**Summary of density, minimum direct gap and mean nearest-neighbour distance for crystals that contain lanthanum**

The density, minimum direct gap and mean nearest-neighbour distance of 15 crystals that contain lanthanum were calculated with the unnamed code at the r2SCAN+D3(BJ) level and are collected in the table. The mean atomic mass follows from the formula alone and needs no calculation.

```
crystal	mean atomic mass (u)	density (g/cm³)	minimum direct gap (eV)	mean nearest-neighbour distance (Å)
La2Si2O7 (P2_1/m)	41	4.6	5.5	1.7556
La2MgGeO6 (R-3)	47	6.7	5.0	2.0134
La2O3 (P-3m1)	65	6.7	4.3	2.4319
Ba2LaTaO6 (C2/m)	69	7.1	4.3	2.1741
LaYI2O2 (Imma)	86	5.6	4.1	2.6466
Na2La2Zr3O10 (I4/mmm)	45	5.1	3.9	2.1025
La2MgTiO6 (R-3)	45	6.2	3.8	2.0490
Ba2LaNbO6 (C2/m)	60	6.2	3.7	2.1750
KLaHf2O6 (Fm-3m)	63	7.6	3.3	2.2195
La2SeCl2F2 (R-3m)	67	4.9	3.1	2.6870
LaYO3 (P-6m2)	55	4.5	2.6	2.3332
NaSr2LaTi4O12 (P-42m)	36	5.1	2.3	2.0706
LaTi2AuO6 (P4/mmm)	53	7.5	2.2	2.0842
La4S3N2 (Pnnm)	76	5.4	1.9	2.5544
LaTi2CuO6 (P4/mmm)	39	5.7	1.6	2.0691
```

On the whole, the mean nearest-neighbour distance is larger where the mean atomic mass is higher. Not every pair fits. La2MgGeO6 has a mean atomic mass of 47 u and NaSr2LaTi4O12 one of 36 u, yet the mean nearest-neighbour distance of La2MgGeO6 (2.0134 Å) is smaller than that of NaSr2LaTi4O12 (2.0706 Å). The largest mean nearest-neighbour distance belongs to La2SeCl2F2 (2.6870 Å), the smallest mean nearest-neighbour distance to La2Si2O7 (1.7556 Å).